Crystals that contain arsenic and their calculated volume per atom and density of states near the Fermi level

In this exercise we examine 19 crystals that contain arsenic. The table reports their volume per atom and density of states near the Fermi level, each calculated with MS2 as implemented in VASP 6.6.1.

| crystal | volume per atom (Å³) | DOS within 0.2 eV of the Fermi level (states/eV per atom) |
|---|---|---|
| Ca3GeAs (Pm-3m) | 32.76 | 0.906 |
| AlSb2As3 (I-4m2) | 27.71 | 0.287 |
| Tl4As3 (R-3m) | 25.27 | 0.523 |
| YAs (rock salt) | 24.42 | 0.095 |
| ErAs (rock salt) | 23.46 | 3.503 |
| InAs (rock salt) | 22.53 | 0.545 |
| ScAs (rock salt) | 20.44 | 0.117 |
| SrPd2As2 (I4/mmm) | 19.58 | 0.378 |
| GaBSbAs (P3m1) | 19.34 | 0.407 |
| BaFe2As2 (I4/mmm) | 19.02 | 0.645 |
| GaInAsN (R3m) | 18.81 | 0.302 |
| GaAs (rock salt) | 18.32 | 0.525 |
| AlAs (rock salt) | 17.95 | 0.369 |
| WAs2 (I4/mmm) | 17.75 | 0.681 |
| TiAs (NiAs type) | 17.33 | 0.746 |
| AlGaAsN (R3m) | 16.55 | 0.123 |
| Nb4As2O (P-6m2) | 16.52 | 0.317 |
| MoAs (I4_1md) | 15.93 | 0.644 |
| NiAs (NiAs type) | 13.73 | 0.460 |

For these crystals, knowing the density of states near the Fermi level tells us little about the volume per atom. Consider the series AlAs 0.369 states/eV per atom, GaAs 0.525 states/eV per atom, InAs 0.545 states/eV per atom. Only one element is exchanged, moving down a group, and the density of states near the Fermi level increases with every step. Of the crystals in the table, ErAs has the highest density of states near the Fermi level, at 3.503 states/eV per atom, and YAs the lowest, at 0.095 states/eV per atom.